Table of band gap and mean nearest-neighbour distance for crystals that contain lanthanum

The table lists the band gap and mean nearest-neighbour distance of 9 crystals that contain lanthanum. All values were calculated with revTPSS in VASP. Whether a crystal can be made is not shown by these calculations. Some entries are known only in theory.

| crystal | structure | band gap (eV) | mean nearest-neighbour distance (Å) |
|---|---|---|---|
| LaCN2Cl | P2_1/m | 3.4 | 1.856 |
| LaScAl2O6 | P-3m1 | 3.5 | 1.938 |
| LaFeO3 | R3m | 0.8 | 2.053 |
| KLaTi2O6 | P4/mmm | 1.9 | 2.109 |
| LaScO3 | R-3c | 4.2 | 2.152 |
| LaCu5 | P6/mmm | 0.0 | 2.573 |
| LaSi2 | P4_132 | 0.0 | 2.617 |
| LaAlPb | I4_1md | 0.0 | 2.922 |
| LaBi | rock salt | 0.0 | 3.299 |

Sorting by mean nearest-neighbour distance roughly reverses the order by band gap. Crystals with a larger mean nearest-neighbour distance mostly have a smaller band gap. LaScO3 is an exception. Its mean nearest-neighbour distance is larger than that of LaCN2Cl (2.152 Å against 1.856 Å). Yet its band gap is larger: 4.2 eV against 3.4 eV. Among these crystals, the mean nearest-neighbour distance of LaBi is largest, at 3.299 Å. The mean nearest-neighbour distance of LaCN2Cl is smallest, at 1.856 Å.